The table below lists distance to the site's neighbours and change in volume per atom for 11 point defects in crystals that contain silicon, all calculated with GFN1-xTB in tblite 0.8.0.

```json
[
  {"crystal": "SiC", "crystal structure": "Imm2", "defect": "6.25% N, −3% biaxial strain in the (110) plane", "mean distance to neighbours (Å)": 1.8776, "change in volume (%)": -0.055},
  {"crystal": "Si3Ge4Sn", "crystal structure": "Cm", "defect": "8.33% B", "mean distance to neighbours (Å)": 2.2117, "change in volume (%)": -2.706},
  {"crystal": "SiGe2Sn", "crystal structure": "R3m", "defect": "25% C", "mean distance to neighbours (Å)": 2.2173, "change in volume (%)": -14.227},
  {"crystal": "Si4PbC5", "crystal structure": "P3m1", "defect": "As-doped, cell of 30 atoms", "mean distance to neighbours (Å)": 2.3020, "change in volume (%)": 4.229},
  {"crystal": "Si4GeC", "crystal structure": "P3m1", "defect": "As-doped, −2% biaxial strain in the (0001) plane, cell of 24 atoms", "mean distance to neighbours (Å)": 2.3643, "change in volume (%)": -0.467},
  {"crystal": "Si7Ge", "crystal structure": "P-4m2", "defect": "P-doped, −3% biaxial strain in the (001) plane, cell of 32 atoms", "mean distance to neighbours (Å)": 2.3818, "change in volume (%)": -0.407},
  {"crystal": "Si2Ge3Sn", "crystal structure": "P3m1", "defect": "16.7% P", "mean distance to neighbours (Å)": 2.4850, "change in volume (%)": -2.485},
  {"crystal": "SiGe", "crystal structure": "I-4m2", "defect": "As-doped, −0.8% biaxial strain in the (001) plane, cell of 30 atoms", "mean distance to neighbours (Å)": 2.4877, "change in volume (%)": -0.059},
  {"crystal": "Si3Ge", "crystal structure": "R3m", "defect": "12.5% As, +4.5% biaxial strain in the (0001) plane", "mean distance to neighbours (Å)": 2.5201, "change in volume (%)": -0.886},
  {"crystal": "Si6Ge5Sn", "crystal structure": "P3m1", "defect": "16.7% Ga", "mean distance to neighbours (Å)": 2.5420, "change in volume (%)": 2.953},
  {"crystal": "Co4Si3Ge", "crystal structure": "R3", "defect": "Sn-doped, cell of 32 atoms", "mean distance to neighbours (Å)": 2.6193, "change in volume (%)": -0.122}
]
```

Knowing the distance to the site's neighbours of a crystal here tells you little about its change in volume per atom. Si3Ge4Sn with 8.33% B and SiGe2Sn with 25% C have nearly the same distance to the site's neighbours (2.2117 Å and 2.2173 Å), but clearly different changes in volume per atom: -2.706 % against -14.227 %.